The effective electron mass and band gap shown here for 6 crystals that contain arsenic were obtained by calculation, with LDA as the method and ABINIT as the program. Before these calculations, the structures had been relaxed with a different method, PBEsol. The column for mean atomic mass is determined by the formula alone, not by the calculations.

```
crystal    structure  electron mass (mₑ)  band gap (eV)  mean atomic mass (u)
GaAlAs2        I-42d                0.06            1.0                 61.64
Al4SbAs3        P3m1                0.13            0.5                 56.81
K4ZnAsP          R3m                0.24            0.7                 46.81
Ba2BiAsO6      Fm-3m                0.30            1.5                 65.46
Al3AsP2         P3m1                0.32            1.2                 36.30
K2TaAsO6       Fm-3m                0.36            1.9                 43.01
```

The band gap and the effective electron mass tend to move together. A larger band gap usually comes with a larger effective electron mass, but not in every case. The tendency does not always hold. For GaAlAs2 the band gap is 1.0 eV, for Al4SbAs3 it is 0.5 eV. The effective electron mass of GaAlAs2 is 0.06 mₑ, which is smaller than the 0.13 mₑ of Al4SbAs3.